We calculated the ionisation energy and band gap of 6 films with (100) faces with PBE, using Quantum ESPRESSO, and collected the results in the table below.

| crystal | crystal structure | film | ionisation energy (eV) | band gap (eV) |
|---|---|---|---|---|
| Si2Sn(100) | C2/m | 18.5 Å, H-capped | 4.41 | 0.5 |
| Sc5AlN6(100) | C2/m | 6.7 Å | 3.28 | 0.5 |
| ZnSnO3(100) | C2/m | 12.6 Å | 6.16 | 0.6 |
| ZnCd2Te3(100) | I-4m2 | 9.1 Å | 5.23 | 1.4 |
| MgH2(100) | rutile | 13.5 Å | 6.11 | 3.4 |
| ZrO2(100) | I4_1/amd | 6.0 Å | 6.49 | 3.6 |

Crystals with a larger band gap tend to have a higher ionisation energy as well, though not in every case. For ZnCd2Te3(100) against ZnSnO3(100) it works the other way: the larger band gap belongs to ZnCd2Te3(100) (1.4 eV against 0.6 eV), but the ionisation energy of ZnCd2Te3(100) is lower (5.23 eV against 6.16 eV).